# Computed density and density of states near the Fermi level for crystals of four elements

Below: density and density of states near the Fermi level for 20 crystals of four elements, as calculated with PBE in VASP 6.6.1.

```
crystal      structure  density (g/cm³)  DOS within 0.2 eV of the Fermi level (states/eV per atom)
LiLa2ZnGa2       P-6m2            5.612                                                       1.23
CoNi2Cu4Pt        P4mm           10.779                                                       1.06
ZnCdCu2O4           Pm            5.839                                                       0.82
Ti3CoPd2Ge3       Amm2            7.699                                                       0.78
Y3Ti3Al2C2        P4mm            4.322                                                       0.71
ZrNbSiC            R3m            6.139                                                       0.71
Ti6AlBSb           P-6            5.075                                                       0.66
Sr2MnCoO5       P4/mmm            5.426                                                       0.66
Zr2Ni2Si3Ge         Pm            6.069                                                       0.57
SrHfTi2O6       P4/mmm            6.471                                                       0.48
ZrTi2NbSi4          Pm            5.173                                                       0.47
KScFe2O4        P4/mmm            4.192                                                       0.43
GaIn2Sb2N         Imm2            6.217                                                       0.42
Al2GaAuSb4          Cm            5.555                                                       0.41
Cu2GePbO4        P-3m1            6.382                                                       0.39
RbVCuN2          P-4m2            4.585                                                       0.36
Al2NiCu2Ag        P4mm            7.121                                                       0.31
Cd3Pt3SnSb        Pmm2           11.069                                                       0.31
TiTaSi3Ge           C2            7.179                                                       0.27
BaZnCd2O4       P4/mmm            6.388                                                       0.10
```

The density and the density of states near the Fermi level did not follow each other in any clear way here. The density ranged from 4.192 g/cm³ for KScFe2O4 up to 11.069 g/cm³ for Cd3Pt3SnSb. Mean density: 7.990 g/cm³ for the 3 crystals that contain nickel, 6.078 g/cm³ for the others.